Calculated density of states near the Fermi level and work function of films with (010) faces

We start from a table of 11 films with (010) faces. For each one it gives the density of states near the Fermi level and work function, as calculated with optB86b-vdW in VASP 6.6.1. The crystal structures used here had been relaxed beforehand with PBE.

\begin{tabular}{lrrrr}
\hline
crystal & crystal structure & film & DOS within 0.2 eV of the Fermi level (states/eV per atom) & work function (eV) \\
\hline
Ni2SiGe(010) & P2\_1/m & 6.8 Å & 0.448 & 4.78 \\
GeSn(010) & Fmmm & 10.9 Å & 0.517 & 4.35 \\
TiTaSiGe(010) & Cm & 3.6 Å & 1.057 & 4.17 \\
PdSe2(010) & Pa-3 & 9.4 Å & 0.421 & 5.02 \\
TaVP2(010) & Imm2 & 9.9 Å & 0.614 & 4.93 \\
HfMo(010) & Cmmm & 7.4 Å & 1.291 & 4.43 \\
Ba3Al2Si2(010) & – & 10 Å, Ba at the surface & 0.738 & 2.94 \\
TiPtSi2(010) & Pmc2\_1 & 19.9 Å & 0.572 & 4.88 \\
InSb(010) & Pmmn & 6.1 Å & 0.704 & 5.04 \\
Ba5LaAl4Si4(010) & – & 10 Å, La at the surface & 0.734 & 3.17 \\
ZrTiN2(010) & Pmmn & 6.7 Å & 0.399 & 2.78 \\
\hline
\end{tabular}

In this table, the density of states near the Fermi level and the work function show no clear relation. Looking down the density of states near the Fermi level column, the largest value belongs to HfMo(010) (1.291 states/eV per atom) and the smallest to ZrTiN2(010) (0.399 states/eV per atom).